Band gaps across crystals that contain lanthanum

For 20 crystals that contain lanthanum we calculated the band gaps with HSE06 in the unnamed plane-wave code, and the results are gathered in the table below. Before these calculations, all structures were relaxed with r2SCAN. The mean atomic mass in the table was not calculated but simply worked out from each formula.

| crystal | structure | mean atomic mass (u) | band gap (eV) |
|---|---|---|---|
| La2BiTe | I4_1/amd | 153.6 | 0.0 |
| La2SbTe3 | P4/nmm | 130.4 | 0.0 |
| La2GaIn | P4/mmm | 115.6 | 0.0 |
| La3ZrO | Pm-3m | 104.8 | 0.0 |
| La2Ni2Sn | P4/mbm | 102.8 | 0.0 |
| La2ZnSi | Amm2 | 92.8 | 0.0 |
| LaBiO4 | C2/c | 68.6 | 2.5 |
| KLaHf2O6 | Amm2 | 63.1 | 5.1 |
| LaAlSi2 | P-3m1 | 55.5 | 0.0 |
| La2YCu3O6 | C2/m | 54.4 | 3.8 |
| La2AlInO6 | R-3 | 51.6 | 5.9 |
| SrLaNb2O6 | I-42m | 50.8 | 0.0 |
| La2MgGeO6 | R-3 | 47.1 | 6.0 |
| LaLuAl2O6 | I-42m | 46.4 | 5.4 |
| LaScO3 | P-6m2 | 46.4 | 2.9 |
| KLaZr2O6 | P4/mmm | 45.6 | 4.5 |
| La2SiGeO7 | Cm | 44.6 | 6.0 |
| LaYAl2O6 | R32 | 37.8 | 6.2 |
| LaAl2AsO6 | R32 | 36.4 | 2.0 |
| LaScAl2O6 | R32 | 33.4 | 5.5 |

Averaged over the 14 crystals that contain oxygen, the band gap is 4.0 eV, compared with 0.0 eV for the rest. Sorting the table by band gap shows the mean atomic mass mostly falling, so crystals with a larger band gap usually have a lower mean atomic mass. La2AlInO6 and LaAl2AsO6 break the pattern: La2AlInO6 has the larger band gap of the two (5.9 eV versus 2.0 eV), and still its mean atomic mass (51.6 u) is higher than that of LaAl2AsO6 (36.4 u).